The table lists the formation energy and density of 7 crystals of space group I4mm that contain tin, calculated with PBEsol in VASP.

```
crystal      formation energy (eV/atom)  density (g/cm³)
Ba4TiSn3S12                       -1.20            4.281
BaCuSnS4                          -0.53            4.599
BaCuSnSe4                         -0.51            5.606
HfZn3SnO7                         -1.53            6.601
BaCuSnO4                          -1.48            6.707
SrRhSnO4                          -1.53            6.756
In2AuSn2                          -0.05            9.240
```

No clear link between density and formation energy is visible here. In the series BaCuSnO4 -1.48 eV/atom, BaCuSnS4 -0.53 eV/atom, BaCuSnSe4 -0.51 eV/atom, one element moves down its group, and the formation energy rises at each step.